For 10 point defects in crystals that contain silicon, the change in volume per atom and maximum gap near the Fermi level were calculated with GFN1-xTB, using tblite 0.8.0. The results are collected in the table that follows.

| crystal | crystal structure | defect | change in volume (%) | max. gap near the Fermi level (eV) |
|---|---|---|---|---|
| SiC | P6_3mc | P-doped, −1% biaxial strain in the (0001) plane, cell of 32 atoms | 2.00 | 0.7 |
| Si3SnC4 | R3m | Bi-doped, cell of 32 atoms | 1.76 | 1.5 |
| Si4SnC5 | R3m | 6.67% B | 1.39 | 1.3 |
| Si3N4 | I-43d | O-doped, cell of 28 atoms | 1.37 | 3.9 |
| SiGe | R3m | Bi-doped, cell of 42 atoms | 1.02 | 0.2 |
| SiC7 | P-43m | B-doped, cell of 32 atoms | 0.98 | 3.8 |
| SiC3 | P3m1 | As-doped, cell of 36 atoms | 0.54 | 0.8 |
| Si2C3 | I-4m2 | F-doped, cell of 50 atoms | 0.25 | 1.7 |
| Si7SnC8 | Cm | N-doped, cell of 32 atoms | -0.47 | 1.9 |
| Si3Ge2 | R3m | 5.56% B | -3.22 | 0.3 |

No consistent connection between maximum gap near the Fermi level and change in volume per atom can be read from these values. The spread in maximum gap near the Fermi level is bounded by Bi-doped SiGe, at 0.2 eV, and O-doped Si3N4, at 3.9 eV.